## Computed mean nearest-neighbour distance, elastic constant C12 and elastic constant C11 of crystals that contain silver

The data cover 6 crystals that contain silver. For each one the table gives the mean nearest-neighbour distance, elastic constant C12 and elastic constant C11. We calculated them with r2SCAN, using GPAW.

```
crystal            mean nearest-neighbour distance (Å)  C12 (GPa)  C11 (GPa)
InAg (CsCl type)                                  2.99         71         56
GaAg (CsCl type)                                  2.82         82         68
GaAgSe2 (I-42d)                                   2.48         51         77
AgGaS2 (I-42d)                                    2.36         62         90
CdAg2SiS4 (I-42m)                                 2.30         58         79
ZnAg2SiS4 (I-4)                                   2.27         61         92
```

Among these crystals, the mean nearest-neighbour distance of InAg is largest, at 2.99 Å. The mean nearest-neighbour distance of ZnAg2SiS4 is smallest, at 2.27 Å. As a rule of thumb, a higher elastic constant C11 comes with a smaller mean nearest-neighbour distance in this table. Some crystals do not follow it. The trend does not hold for AgGaS2 and CdAg2SiS4. Elastic constant C11: 90 GPa for AgGaS2, 79 GPa for CdAg2SiS4. Mean nearest-neighbour distance: 2.36 Å for AgGaS2, 2.30 Å for CdAg2SiS4. So AgGaS2 has the higher elastic constant C11, but its mean nearest-neighbour distance is larger.